Distance to the site's neighbours and change in volume per atom for a set of point defects in crystals that contain germanium

I ran PBE calculations in GPAW for 11 point defects in crystals that contain germanium, and the table below gives the distance to the site's neighbours and change in volume per atom that came out of them.

| crystal | crystal structure | defect | mean distance to neighbours (Å) | change in volume (%) |
|---|---|---|---|---|
| Si3Ge4Sn | Amm2 | 25% Bi, −2.4% biaxial strain in the (010) plane | 2.745 | 9.068 |
| GeSn | P3m1 | Bi-doped, cell of 24 atoms | 2.849 | 3.147 |
| Si2GeN4 | R3m | S-doped, cell of 28 atoms | 2.239 | 5.217 |
| Co4Si3Ge | R3 | Pt-doped, cell of 32 atoms | 2.650 | 1.988 |
| SiGe4 | I-4m2 | Bi-doped, cell of 50 atoms | 2.699 | 1.951 |
| Ge | diamond | 6.25% P | 2.496 | 0.250 |
| Ca2CdGe | Fmmm | 25% Hf | 3.441 | -5.479 |
| SiGe | P3m1 | Sb-doped, cell of 32 atoms | 2.601 | 1.786 |
| SiGe4Sn3 | P-43m | 25% P | 2.601 | -0.892 |
| Li2CdSiGe2 | R3m | Zn-doped, cell of 24 atoms | 2.954 | 1.258 |
| Si9Ge7 | P3m1 | 4.76% As | 2.483 | 0.070 |

As far as this table goes, the change in volume per atom shows no clear dependence on the distance to the site's neighbours. If you separate out the 8 crystals that contain silicon, their mean change in volume per atom is 2.556 %, against -0.694 % for the remaining ones.